## Minimum direct gap and effective hole mass for a set of crystals of four elements

The table below lists the minimum direct gap and effective hole mass of 19 crystals of four elements, as calculated with r2SCAN in GPAW.

```
crystal     structure  minimum direct gap (eV)  hole mass (mₑ)
Mg2TiGeO6          Cc                     4.32            3.69
Cs2LiInCl6       R-3m                     3.97            1.72
Cs2RbAsBr6      Fm-3m                     3.17            1.15
ZnAlPSe           R3m                     2.65            0.33
Ge2SnS2O4          P1                     2.29            2.45
Li2AgSbBr6      Fm-3m                     2.20            0.31
Mg2HgSe2S      Cmc2_1                     2.09            0.52
Sc2AlIn3N6       Amm2                     2.04            1.53
GaInSeS        Pmn2_1                     1.95            0.68
Ca2ScNbO6      P4/mmm                     1.80            1.38
SrAgSF         P4/nmm                     1.67            0.88
NbCu3Te2S2       Cmm2                     1.63            0.47
Zn3TeSeS         Imm2                     1.62            0.29
MgZn2Hg2S5       Imm2                     1.48            0.38
MgCdHgTe3        Imm2                     1.08            0.24
GaInCdTe4        P222                     1.01            0.27
Y3Sc2AlN6          Cm                     0.96            0.47
Cd4TeSeS2        Amm2                     0.75            0.27
Pb4Te2SeS        Pmm2                     0.66            0.12
```

If the crystals are compared pairwise, the one with the larger effective hole mass mostly also has the larger minimum direct gap. An exception to this is found in Ca2ScNbO6 and ZnAlPSe. The effective hole mass of Ca2ScNbO6 is larger (1.38 mₑ against 0.33 mₑ), yet its minimum direct gap is smaller, at 1.80 eV compared with 2.65 eV. A further exception is given by SrAgSF and Li2AgSbBr6: SrAgSF has the larger effective hole mass (0.88 mₑ against 0.31 mₑ), yet its minimum direct gap of 1.67 eV is smaller than the 2.20 eV found for Li2AgSbBr6. The minimum direct gap ranges from 0.66 eV for Pb4Te2SeS to 4.32 eV for Mg2TiGeO6. Averaged over the 6 crystals that contain tellurium, the minimum direct gap comes to 1.12 eV, against 2.35 eV for the crystals that do not.